Below are change in volume per atom and substitution energy for 11 point defects in crystals that contain silicon. These are calculated values, obtained with PBEsol in GPAW.

```
crystal   crystal structure                                                             defect  change in volume (%)  substitution energy (eV)
Si5Ge3                  R3m                                          C-doped, cell of 32 atoms                -4.005                      1.70
Si3Sn                   R3m                                          B-doped, cell of 28 atoms                -3.540                      0.91
SiC                  P6_3mc  P-doped, +1% biaxial strain in the (0001) plane, cell of 32 atoms                -0.508                      1.91
SiGe                   P3m1                                          S-doped, cell of 24 atoms                -0.354                      0.74
Si5Ge2Sn               P3m1                                         Ga-doped, cell of 32 atoms                 0.157                      0.04
Si6Ge                    Cm                                         Sb-doped, cell of 28 atoms                 1.126                      0.85
SiGe3                  P3m1                                         Sn-doped, cell of 36 atoms                 1.307                      0.26
TiSi3C4               P-4m2                                         Hf-doped, cell of 32 atoms                 1.430                      0.41
SrAl2Si2              P-3m1                                         In-doped, cell of 30 atoms                 1.850                      1.02
CoSi2                  R-3m  Pt-doped, −1% biaxial strain in the (111) plane, cell of 24 atoms                 2.075                      0.40
Ge2SiN4                Imma                                         Bi-doped, cell of 28 atoms                 5.251                      5.62
```

In this table the substitution energy and the change in volume per atom show no clear relation. All defects are neutral, and their energies refer to atoms exchanged with the pure elements.